**Calculated maximum atomic spin moments for crystals that contain hafnium**

I ran rSCAN calculations in VASP for 12 crystals that contain hafnium, and the table gives their maximum atomic spin moments. I took the structures from an earlier relaxation with PBE. The mean atomic mass is fixed by the formula of each crystal, so it is not an output of the calculations.

| crystal | mean atomic mass (u) | max. spin moment of an atom (μB) |
|---|---|---|
| Hf2TiVO8 (P2/m) | 49 | 1.020 |
| ZrHfTiVO8 (Cmm2) | 41 | 1.000 |
| Hf2CrN3 (I4/mmm) | 75 | 3.141 |
| HfTi2VSe8 (P2) | 80 | 1.497 |
| ZrHf2VO8 (Pmm2) | 52 | 1.117 |
| ZrHfCr3N5 (Imm2) | 50 | 2.942 |
| HfTi2VO8 (P2) | 38 | 0.953 |
| Hf3Ti2Ta3 (Pmmm) | 147 | 1.035 |
| Ba2HfVO6 (P4/mmm) | 60 | 1.034 |
| HfTi2VO8 (Cmm2) | 38 | 0.978 |
| Hf4TiCrN6 (Cmmm) | 75 | 3.166 |
| ZrHf2Cr2N5 (I4/mmm) | 62 | 2.977 |

The largest maximum atomic spin moment in the table belongs to Hf4TiCrN6 (3.166 μB), the smallest to HfTi2VO8 (P2) (0.953 μB). Where the maximum atomic spin moment is larger, the mean atomic mass is mostly higher too. An exception to this is ZrHf2Cr2N5. Its maximum atomic spin moment (2.977 μB) is larger than that of Hf3Ti2Ta3 (1.035 μB), yet its mean atomic mass (62 u) is lower than the 147 u of Hf3Ti2Ta3.